### The formation energy, lattice parameter b and mean nearest-neighbour distance of crystals of space group I2_12_12_1 that contain arsenic from calculation

We calculated the formation energy, lattice parameter b and mean nearest-neighbour distance of 9 crystals of space group I2_12_12_1 that contain arsenic with PBEsol, using Quantum ESPRESSO 7.5, and collected the results in the table below.

```
crystal,formation energy (eV/atom),b (Å),mean nearest-neighbour distance (Å)
GaInAsN,-0.14,5.407,2.1601
Ga3CuAsPTe2,-0.26,5.744,2.4472
GaInAsP,-0.26,5.749,2.4428
CdSiAsP,-0.14,5.805,2.3623
ZnSiSbAs,-0.02,5.832,2.4589
MgSiAsP,-0.35,5.875,2.3556
HgSiSbAs,0.09,6.128,2.5143
CdSiSbAs,0.02,6.150,2.5059
MgSiSbAs,-0.13,6.232,2.4943
```

The mean nearest-neighbour distance tended to rise with the lattice parameter b. The tendency did not hold for MgSiAsP compared with Ga3CuAsPTe2: with a larger lattice parameter b (5.875 Å against 5.744 Å), MgSiAsP had a smaller mean nearest-neighbour distance, 2.3556 Å against 2.4472 Å. The calculations placed MgSiSbAs at the top of the range in lattice parameter b, with 6.232 Å, and GaInAsN at the bottom, with 5.407 Å.